### Maximum shift of a host atom, outward shift of the neighbours and maximum atomic spin moment for a set of gallium vacancies

This table holds the maximum shift of a host atom, outward shift of the neighbours and maximum atomic spin moment of 10 gallium vacancies. All values were computed in VASP at the r2SCAN level.

| crystal | crystal structure | defect | max. shift of a host atom (Å) | mean outward shift of neighbours (Å) | max. spin moment of an atom (μB) |
|---|---|---|---|---|---|
| GaInSeS | – | Ga vacancy, sheet, cell of 35 atoms | 1.139 | -0.571 | 0.034 |
| GaAlAs2 | Cm | Ga vacancy (site 2 of 3), cell of 35 atoms | 0.138 | -0.114 | 0.194 |
| AlGa2As3 | Cmc2_1 | Ga vacancy, cell of 35 atoms | 0.125 | -0.120 | 0.205 |
| AlGa4InP6 | P3m1 | Ga vacancy (site 2 of 4), cell of 35 atoms | 0.106 | -0.062 | 0.317 |
| AlGaBAs3 | P3m1 | Ga vacancy, cell of 23 atoms | 0.259 | -0.184 | 0.317 |
| CsGaS2 | C2/c | Ga vacancy, cell of 31 atoms | 1.042 | -0.079 | 0.338 |
| MgScGaO4 | Imma | Ga vacancy, cell of 27 atoms | 0.316 | 0.279 | 0.432 |
| Ga2B3N5 | Cm | Ga vacancy (site 2 of 2), cell of 29 atoms | 0.168 | 0.046 | 0.518 |
| GaInO3 | R3c | Ga vacancy, cell of 39 atoms | 0.300 | 0.198 | 0.522 |
| ScGa2InO6 | R3 | Ga vacancy (site 2 of 2), cell of 39 atoms | 0.313 | 0.207 | 0.527 |

No crystal here has a maximum atomic spin moment above that of the Ga vacancy in ScGa2InO6, which is 0.527 μB, and none has one below that of the Ga vacancy in GaInSeS, which is 0.034 μB. The maximum atomic spin moment and the outward shift of the neighbours tend to go together. A larger maximum atomic spin moment usually comes with a larger outward shift of the neighbours. Compare the Ga vacancy in AlGaBAs3 and the Ga vacancy in GaAlAs2: the maximum atomic spin moment is 0.317 μB for the Ga vacancy in AlGaBAs3 and 0.194 μB for the Ga vacancy in GaAlAs2, while the outward shift of the neighbours is -0.184 Å and -0.114 Å. So here the larger maximum atomic spin moment goes with the smaller outward shift of the neighbours. The mean maximum atomic spin moment is 0.494 μB for the 3 crystals that contain oxygen and 0.275 μB for those that do not.